Calculated density of states near the Fermi level and formation energy of crystals that contain titanium

For 12 crystals that contain titanium, the density of states near the Fermi level and formation energy were calculated with optB86b-vdW, using VASP 6.6.1, and are collected in the table below.

```
crystal,DOS within 0.2 eV of the Fermi level (states/eV per atom),formation energy (eV/atom)
Ti2Ni (antifluorite),1.823,0.051
TiAl5 (C2/m),0.685,-0.149
TiAl (P4/nmm),0.955,-0.185
TiCo6Mo (P-6m2),0.959,-0.211
TiAl (WC type),1.227,-0.256
TiNi4Ge3 (Im-3m),0.733,-0.278
TiWSi4 (F222),0.330,-0.418
HfTiGe2 (Cmmm),0.471,-0.496
Ti2NbMoC4 (P2/m),0.379,-0.667
Ti3Co3Si2Ge (P-62m),0.760,-0.724
Ti3C2N (P-3m1),0.243,-1.316
TiTa2N3 (Amm2),0.512,-1.433
```

Of the crystals in the table, Ti2Ni has the highest formation energy (0.051 eV/atom) and TiTa2N3 has the lowest formation energy (-1.433 eV/atom). As a tendency, a higher formation energy goes with a higher density of states near the Fermi level. A few crystals may depart from it. The trend does not hold for TiAl5 and TiAl (WC type). Although TiAl5 has the higher formation energy, -0.149 eV/atom compared with -0.256 eV/atom, its density of states near the Fermi level of 0.685 states/eV per atom is lower than that of TiAl (WC type), 1.227 states/eV per atom.